## The minimum direct gap and lattice parameter a of crystals of space group P3m1

For 7 crystals of space group P3m1, the minimum direct gap and lattice parameter a were calculated with PBE+D3, using Quantum ESPRESSO 7.5. The results are collected in the table that follows. No calculation was needed for the mean atomic mass, which is fixed by the composition of each crystal.

```
crystal    minimum direct gap (eV)  mean atomic mass (u)   a (Å)
ZnCd2Te3                      0.68                112.17  4.5129
ZnCd2Se3                      0.60                 87.85  4.2040
In4Se3S                       0.33                 91.03  4.0206
AlInP2                        1.36                 50.94  4.0138
Zn2SeS                        1.54                 60.45  3.8920
Al4Te2SeS                     1.29                 59.27  3.8870
InAlN2                        0.92                 42.45  3.3132
```

A higher mean atomic mass usually goes along with a larger lattice parameter a, although the pattern is not strict. The trend fails for In4Se3S against ZnCd2Se3: In4Se3S leads in mean atomic mass (91.03 u against 87.85 u), but its lattice parameter a is smaller (4.0206 Å against 4.2040 Å).

A mean lattice parameter a of 3.7380 Å is found for the 3 entries that contain aluminium, compared with 4.1574 Å for the rest. The spread in lattice parameter a is bounded by InAlN2, at 3.3132 Å, and ZnCd2Te3, at 4.5129 Å.